Below are formation energy, density and volume per atom of 13 crystals of space group P1. None of the values is measured. They were computed in GPAW with PBEsol. The mean atomic mass column needs no calculation. The formula alone fixes it.

| crystal | mean atomic mass (u) | formation energy (eV/atom) | density (g/cm³) | volume per atom (Å³) |
|---|---|---|---|---|
| Si2GeSnO8 | 31.3 | -2.1252 | 3.41 | 15.3 |
| Si5GeSn2 | 56.3 | 0.1022 | 3.96 | 23.6 |
| GeSeS | 61.2 | -0.2841 | 4.05 | 25.1 |
| SiGe2CN4O2 | 27.3 | -0.6756 | 4.09 | 11.1 |
| AlGa2In2As5 | 77.1 | -0.2861 | 5.15 | 24.9 |
| ZrZnCu2Se3S | 69.1 | -0.6487 | 5.29 | 21.7 |
| Rb2Au2IBr5 | 109.1 | -0.9580 | 5.40 | 33.5 |
| Ga4Te5Se | 99.6 | -0.3243 | 5.57 | 29.7 |
| MgZnCd2O4 | 47.3 | -1.5135 | 5.71 | 13.8 |
| GaInAu2S6 | 77.1 | -0.2811 | 5.81 | 22.0 |
| GaInAg2TeSe3 | 95.6 | -0.3435 | 5.85 | 27.1 |
| Ge2BiSbTe5 | 123.8 | -0.0821 | 6.75 | 30.4 |
| RuOs3GeSn3 | 137.6 | 0.2316 | 13.91 | 16.4 |

At the top of the density range is RuOs3GeSn3, with 13.91 g/cm³. At the bottom is Si2GeSnO8, with 3.41 g/cm³. The mean atomic mass and the density tend to rise together. Crystals with a higher mean atomic mass mostly have a higher density. Compare AlGa2In2As5 with MgZnCd2O4. The mean atomic mass of AlGa2In2As5 is higher, at 77.1 u against 47.3 u. The density of AlGa2In2As5 is lower, at 5.15 g/cm³ against 5.71 g/cm³. This breaks the trend. AlGa2In2As5 has the heavier atoms. Yet MgZnCd2O4 is the denser crystal. The atoms of AlGa2In2As5 occupy 24.9 Å³ each, against 13.8 Å³. Density is mass over volume per atom. The extra volume outweighs the extra mass. Split the table by whether the crystals contain silicon. The 3 that do average 3.82 g/cm³ in density. The rest average 6.35 g/cm³.